The effective hole mass and band gap shown for the following 9 crystals that contain selenium were obtained by calculation, with rSCAN as the method and GPAW 26.7.0 as the code. The crystal structures had been relaxed with rev-vdW-DF2 before these calculations.

| crystal | structure | hole mass (mₑ) | band gap (eV) |
|---|---|---|---|
| Ge4TeSeS2 | Pm | 0.517 | 0.74 |
| Ge6Sn2Se5S3 | Pm | 0.342 | 0.93 |
| ZnSnSeS | R3m | 0.419 | 1.06 |
| Ge4TeSe2S | Pm | 0.451 | 0.73 |
| Ge4Te2SeS | Pm | 0.203 | 0.41 |
| Ge4Se3S | Pm | 0.561 | 0.96 |
| Ge3SnSe4 | Pm | 0.350 | 0.74 |
| MoTeSe | P-6m2 | 1.004 | 0.56 |
| ScGe2SbSe5 | P3m1 | 0.459 | 0.69 |

The effective hole mass is largest for MoTeSe and smallest for Ge4Te2SeS, with values of 1.004 mₑ and 0.203 mₑ. No clear trend links the effective hole mass to the band gap in the data shown.